## Data on bromine-doped crystals: substitution energy and distance to the site's neighbours

The table lists the substitution energy and distance to the site's neighbours of 12 bromine-doped crystals, calculated with LDA in CP2K 2026.2.

| crystal | crystal structure | defect | substitution energy (eV) | mean distance to neighbours (Å) |
|---|---|---|---|---|
| Bi2Sb4Te9 | Cm | Br-doped, cell of 30 atoms | -0.7 | 3.22 |
| GeSb4Te7 | P-3m1 | Br-doped, cell of 36 atoms | -0.4 | 3.13 |
| LaTe3 | – | Br-doped, sheet, cell of 32 atoms | -2.2 | 3.13 |
| Sn3Te2Se | P-3m1 | Br-doped, cell of 24 atoms | 0.1 | 3.11 |
| Sb2TeSeS | R3m | Br-doped, −1.5% biaxial strain in the (0001) plane, cell of 35 atoms | 0.3 | 3.05 |
| Sn2TeSeS2 | P3m1 | Br-doped, −2% biaxial strain in the (0001) plane, cell of 24 atoms | -1.4 | 2.90 |
| ZrMo3Te8 | Pm | Br-doped, cell of 24 atoms | -0.5 | 2.76 |
| ZnSnP2 | I-42d | Br-doped, cell of 32 atoms | 0.8 | 2.74 |
| TiMo3Te5Se3 | P3m1 | Br-doped, cell of 36 atoms | 0.4 | 2.63 |
| Mo4Te5S3 | Pm | Br-doped, cell of 24 atoms | 1.3 | 2.60 |
| ZnS | P6_3mc | Br-doped, cell of 32 atoms | 2.0 | 2.60 |
| SiPCl | Cc | Br-doped, cell of 30 atoms | 0.3 | 2.26 |

Br-doped Bi2Sb4Te9 has the largest distance to the site's neighbours, 3.22 Å, while Br-doped SiPCl has the smallest, 2.26 Å. Across the table, the distance to the site's neighbours tends to be smaller in crystals whose substitution energy is higher. The tendency does not hold for Br-doped GeSb4Te7 and Br-doped Sn2TeSeS2. Although the substitution energy of Br-doped GeSb4Te7, -0.4 eV, is higher than that of Br-doped Sn2TeSeS2, -1.4 eV, its distance to the site's neighbours of 3.13 Å is larger than the 2.90 Å of Br-doped Sn2TeSeS2. Br-doped ZnSnP2 compared with Br-doped SiPCl gives a second exception. Its substitution energy is higher (0.8 eV against 0.3 eV), and its distance to the site's neighbours is nevertheless larger (2.74 Å against 2.26 Å). The mean distance to the site's neighbours is 2.95 Å for the 9 crystals that contain tellurium and 2.53 Å for the others. Defect energies are for neutral defects, with atoms exchanged with the pure elements.